We report calculated volume per atom, minimum optical phonon frequency and maximum zone-centre phonon frequency without LO shift for 15 crystals of three elements. Calculations used PET-OMAD-S in UPET.

```
crystal      structure  volume per atom (Å³)  min. optical phonon at Γ (cm⁻¹)  max. phonon at Γ, no LO shift (cm⁻¹)
Ga2PN           P4/mmm                 13.25                             −240                                 402.8
ZrNb7N8           Cmmm                 10.64                             −226                                 624.4
Si2Se3S           Fmm2                 19.04                             −169                                 274.4
SrZn4S5           R-3m                 17.66                              −84                                 306.9
ZrHfS4           P-4m2                 19.93                              −62                                 373.3
CaZn2Ge2        P4/nmm                 18.72                               33                                 259.9
ZnCdTe2           P3m1                 31.07                               33                                 176.0
V6GeSn           P-6m2                 14.06                               48                                 321.6
Y2BiO2          I4/mmm                 19.63                               59                                 531.8
AgBiTe2           R-3m                 28.15                               65                                 116.8
ScTi6Ta          P-6m2                 17.44                               70                                 253.7
AlWB              Cmcm                 11.50                              132                                 742.6
LuPtSb    half-Heusler                 22.46                              133                                 147.4
TaMoN2            Pmma                 10.13                              142                                 650.7
B3AsN2           I-4m2                  8.10                              278                                 931.1
```

Crystals with a larger volume per atom tend to have a lower maximum zone-centre phonon frequency without LO shift. ZrHfS4 deviates from this trend: its volume per atom (19.93 Å³) exceeds that of ScTi6Ta (17.44 Å³), yet its maximum zone-centre phonon frequency without LO shift (373.3 cm⁻¹) is higher than that of ScTi6Ta (253.7 cm⁻¹).

The tendency is also broken by Y2BiO2 relative to SrZn4S5: volume per atom of 19.63 Å³ against 17.66 Å³, but maximum zone-centre phonon frequency without LO shift of 531.8 cm⁻¹ against 306.9 cm⁻¹, so the maximum zone-centre phonon frequency without LO shift of Y2BiO2 is higher despite its larger volume per atom. The volume per atom averages 10.53 Å³ over the 4 entries that contain nitrogen and 19.97 Å³ over all other entries. Where the table lists a negative phonon frequency, that frequency is imaginary. Such a mode implies that this form of the structure is not stable.